Distance to the site's neighbours and maximum gap near the Fermi level of cadmium-doped crystals

This table gives distance to the site's neighbours and maximum gap near the Fermi level for 6 cadmium-doped crystals. Calculations done in VASP at the HSE06 level.

| crystal | crystal structure | defect | mean distance to neighbours (Å) | max. gap near the Fermi level (eV) |
|---|---|---|---|---|
| CuAgHgGeTe4 | I-4 | Cd-doped, cell of 40 atoms | 2.87 | 0.46 |
| YGaO3 | P6_3cm | Cd-doped, cell of 30 atoms | 2.18 | 3.49 |
| KZn2BBr2O3 | R32 | Cd-doped, cell of 63 atoms | 2.18 | 5.06 |
| GaCuTe2 | I-42d | Cd-doped, cell of 40 atoms | 2.81 | 1.15 |
| ZnSe | zinc blende | Cd-doped, cell of 54 atoms | 2.61 | 2.37 |
| Cu2HgSiTe4 | I-42m | Cd-doped, cell of 40 atoms | 2.84 | 1.03 |

The maximum gap near the Fermi level of Cd-doped KZn2BBr2O3 is the largest here, 5.06 eV. That of Cd-doped CuAgHgGeTe4 is the smallest, 0.46 eV. Most crystals here follow one pattern. The larger the maximum gap near the Fermi level, the smaller the distance to the site's neighbours. A few break it. 3 crystals contain tellurium. Their mean maximum gap near the Fermi level is 0.88 eV. The others average 3.64 eV.